Calculated values of volume per atom and longitudinal speed of sound are given for 12 crystals that contain sodium. All calculations were carried out in UPET at the PET-OMat-S+D3(BJ) level.

| crystal | volume per atom (Å³) | longitudinal speed of sound (km/s) |
|---|---|---|
| CsNaPb2Cl6 (P4/mmm) | 37.01 | 3.098 |
| Na2CdSe2 (Ibam) | 25.26 | 3.181 |
| NaIn2AgSe4 (Pc) | 28.89 | 3.202 |
| Na4Se5S (Cm) | 23.16 | 3.392 |
| NaLi5Bi2 (P3m1) | 21.14 | 3.407 |
| K2Na2H4SeS3 (Cm) | 20.01 | 3.509 |
| Na2Se2S (Cmc2_1) | 22.75 | 3.596 |
| Cs2NaScCl6 (Fm-3m) | 28.83 | 3.623 |
| Na3SbS3 (R3c) | 21.71 | 4.083 |
| Na2PdC2 (P-3m1) | 17.55 | 4.755 |
| Na2S (antifluorite) | 22.26 | 5.435 |
| Na2GaCoO4 (C2/m) | 9.85 | 6.949 |

For most crystals in the table, a larger volume per atom is accompanied by a lower longitudinal speed of sound. An exception to this tendency is Cs2NaScCl6: its volume per atom is larger than that of NaLi5Bi2 (28.83 Å³ against 21.14 Å³), yet its longitudinal speed of sound is higher (3.623 km/s against 3.407 km/s). An additional exception is observed when Na2S is compared with K2Na2H4SeS3. The volume per atom of Na2S is larger (22.26 Å³ against 20.01 Å³), whereas its longitudinal speed of sound (5.435 km/s) is higher than that of K2Na2H4SeS3 (3.509 km/s). The 5 crystals that contain selenium have a mean longitudinal speed of sound of 3.376 km/s, the remaining ones a mean of 4.479 km/s. Of all entries, Na2GaCoO4 has the highest longitudinal speed of sound, at 6.949 km/s, and CsNaPb2Cl6 the lowest, at 3.098 km/s.